Here we collect calculated volume per atom, formation energy and Fermi velocity for 8 crystals that contain carbon. The calculations used PBE and were run in CP2K. Keep in mind that the mean atomic mass is taken from the formula and is not an outcome of the calculations.

| crystal | volume per atom (Å³) | formation energy (eV/atom) | mean Fermi velocity (×10⁵ m/s) | mean atomic mass (u) |
|---|---|---|---|---|
| TiNbSiC (R3m) | 13.73 | −0.60 | 4.1 | 45 |
| YNbC2 (R-3m) | 13.20 | −0.49 | 5.1 | 51 |
| ZrMoC2 (R-3m) | 11.63 | −0.47 | 5.0 | 53 |
| ZrMoCN (P4/mmm) | 11.31 | −0.76 | 5.8 | 53 |
| Nb2AlC (R-3m) | 15.05 | −0.46 | 4.1 | 56 |
| TaMoCN (R3m) | 10.85 | −0.53 | 5.8 | 76 |
| WMoC2 (P-6m2) | 10.47 | −0.22 | 5.4 | 76 |
| ZrWC (P3m1) | 14.40 | −0.39 | 2.1 | 96 |

The volume per atom is largest for Nb2AlC (15.05 Å³) and smallest for WMoC2 (10.47 Å³). Crystals with a larger volume per atom mostly have a lower Fermi velocity, though this is a tendency and not a strict rule. ZrMoCN and WMoC2 go against this trend. ZrMoCN has the larger volume per atom of the two (11.31 Å³ against 10.47 Å³), yet its Fermi velocity (5.8 ×10⁵ m/s) is higher than that of WMoC2 (5.4 ×10⁵ m/s). The 4 crystals that contain molybdenum have a mean volume per atom of 11.07 Å³, compared with 14.10 Å³ for the others.